## Computed volume per atom and density of crystals that contain iron

For 16 crystals that contain iron I computed volume per atom and density at the SevenNet-0 level in SevenNet 0.13.0. The table gives the values. The mean atomic mass is not a result of the calculations. It follows directly from the formula.

```
crystal      structure  volume per atom (Å³)  mean atomic mass (u)  density (g/cm³)
FeAsO3             R3m                  13.9                    36             4.27
FeCu2SnS4        I-42m                  20.0                    54             4.46
Na2CdFeAs2       P-4m2                  21.7                    61             4.65
FeCoNi2Si8          Cm                  13.1                    38             4.81
Fe2CoO4         spinel                  11.2                    34             4.98
KFe2As2         I4/mmm                  19.9                    60             5.01
InFeO3             R32                  12.0                    44             6.08
NbFeSn2O6       P4/mmm                  13.1                    48             6.12
Mg2Fe3Co3C2       P4mm                  10.9                    42             6.35
La2FeMoSn2       P-4m2                  25.5                   111             7.24
Ga2FeCo         Pmc2_1                  12.7                    64             8.34
FeCo2Ge        Heusler                  11.8                    62             8.68
MnFe            P4/mmm                  10.5                    55             8.75
V2Fe2BiSb        P-4m2                  17.0                    91             8.84
Fe2PdPt         P4/mmm                  13.9                   103            12.34
FeIr              R-3m                  12.7                   124            16.23
```

On the whole, a higher mean atomic mass goes with a higher density in this table. An exception is Na2CdFeAs2: its mean atomic mass (61 u) is higher than that of Mg2Fe3Co3C2 (42 u), yet its density (4.65 g/cm³) is lower than that of Mg2Fe3Co3C2 (6.35 g/cm³).

The volume per atom of Na2CdFeAs2 is 21.7 Å³, that of Mg2Fe3Co3C2 is 10.9 Å³. Because density is mean atomic mass divided by this volume, the roomier packing of Na2CdFeAs2 makes it the less dense crystal, even though its atoms are heavier. Another exception concerns FeCu2SnS4 and Fe2CoO4: FeCu2SnS4 has the higher mean atomic mass (54 u against 34 u), yet its density is lower than that of Fe2CoO4 (4.46 g/cm³ against 4.98 g/cm³). FeCu2SnS4 has the heavier atoms but is less dense than Fe2CoO4. The reason is the volume: each atom of FeCu2SnS4 takes up 20.0 Å³, against 11.2 Å³ in Fe2CoO4, and density is mean atomic mass divided by volume per atom. The highest density in the table belongs to FeIr (16.23 g/cm³), the lowest to FeAsO3 (4.27 g/cm³).